This table holds formation energy, volume per atom and Fermi velocity of 14 crystals of space group P4/mmm, all worked out by calculation in Quantum ESPRESSO 7.5 with PBEsol.

| crystal | formation energy (eV/atom) | volume per atom (Å³) | mean Fermi velocity (×10⁵ m/s) |
|---|---|---|---|
| LiCdAg2 | -0.15 | 16.51 | 10.30 |
| ZrTaCN | -1.25 | 11.36 | 8.92 |
| VPd | -0.22 | 13.63 | 3.87 |
| VZn2Au | -0.07 | 14.30 | 4.06 |
| HgPd | -0.25 | 16.98 | 9.82 |
| CuPtTe2 | -0.04 | 20.56 | 8.46 |
| MgFeO2 | -1.66 | 9.81 | 4.00 |
| TiRu2W | -0.27 | 14.33 | 4.51 |
| Mn2ZnAl | -0.07 | 12.72 | 3.67 |
| NbRu | -0.18 | 15.49 | 4.64 |
| TiAl2Ag | -0.33 | 15.71 | 4.59 |
| Sc2ZnPb | -0.37 | 20.51 | 3.14 |
| NbAlMo2 | -0.05 | 15.74 | 3.60 |
| ZrNbCN | -1.25 | 11.50 | 7.90 |

LiCdAg2 has the highest Fermi velocity in the table, at 10.30 ×10⁵ m/s, and Sc2ZnPb the lowest, at 3.14 ×10⁵ m/s. Knowing the Fermi velocity of a crystal in this table says little about its volume per atom. The Fermi velocity hardly differs between VZn2Au and MgFeO2, 4.06 ×10⁵ m/s and 4.00 ×10⁵ m/s. Their volume per atom does: 14.30 Å³ and 9.81 Å³.